This table gathers calculated density, Debye temperature and Young's modulus for 16 crystals of four elements. The calculations were done in SevenNet 0.13.0 with SevenNet-l3i5.

```
crystal     structure  density (g/cm³)  elastic Debye temperature (K)  Young's modulus (GPa)
ScTa2AlO8          P2            6.968                          494.9                  202.8
AlGaCdTe4         I-4            5.037                          170.4                   35.2
La4SeS3O4          Cm            5.503                          304.6                   89.3
BaCuRuAs2       I-4m2            7.094                          222.8                   64.3
LuSc2AlO6          R3            5.652                          554.4                  206.3
Sr2RuPbO6      P4/mmm            6.762                          394.1                  145.2
Cu2HgSnSe4        I-4            6.202                          183.0                   43.6
Al4CN2O         I-42m            3.075                          792.6                  223.5
CaSn2PbO6       Fm-3m            7.014                          471.0                  205.9
Li4TiS3O       Cmc2_1            2.046                          361.2                   41.8
HfTiPb2O6       Fm-3m            9.145                          356.2                  157.1
NbCu3SeS3         R3m            4.392                          232.8                   43.4
Cd2ClOF          Cmme            4.073                          150.5                   19.1
TiTaNbSi6          P2            6.207                          461.2                  186.7
MgZn4HgO6          Cm            6.064                          315.9                   82.9
HfSiSn2O8        Immm            6.882                          529.4                  231.0
```

Of the crystals in the table, Al4CN2O has the highest Debye temperature, at 792.6 K, and Cd2ClOF has the lowest Debye temperature, at 150.5 K. As a rule of thumb for this table, the Young's modulus is higher in crystals whose Debye temperature is higher.

Li4TiS3O and La4SeS3O4 go against this. Although Li4TiS3O has the higher Debye temperature of the two, 361.2 K against 304.6 K, its Young's modulus is lower, 41.8 GPa against 89.3 GPa. Li4TiS3O and HfTiPb2O6 have nearly the same Debye temperature (361.2 K and 356.2 K) but clearly different Young's moduli: 41.8 GPa and 157.1 GPa.

Not every crystal in this set is necessarily one that can be made. Calculations like these do not settle that question, and some of the entries exist only on paper.